We report the effective electron mass and band gap of 9 crystals of space group Pmm2, calculated at the PBE level with VASP. The crystal structures were relaxed beforehand with PBEsol.

```
crystal,electron mass (mₑ),band gap (eV)
ZrHf2SnO8,0.45,2.6
Sr2HfTiO6,1.80,2.5
Ca2LaTaO6,0.60,2.4
Ba2TiSnO6,0.37,2.2
TiSnPb2O6,0.60,2.2
KLiTa2O6,0.48,2.2
Ca2In2O5,0.28,1.3
Mg3HgTe3S,0.16,1.2
Sr2HfPbO6,0.27,1.0
```

In this set, the effective electron mass spans 0.16 mₑ (Mg3HgTe3S) to 1.80 mₑ (Sr2HfTiO6). As a general tendency, the effective electron mass is larger in crystals whose band gap is larger. ZrHf2SnO8 and TiSnPb2O6 go against this trend: ZrHf2SnO8 has the larger band gap of the two (2.6 eV against 2.2 eV), yet its effective electron mass is smaller (0.45 mₑ against 0.60 mₑ). On average, the effective electron mass is 0.92 mₑ for the 3 crystals that contain titanium and 0.37 mₑ for the others.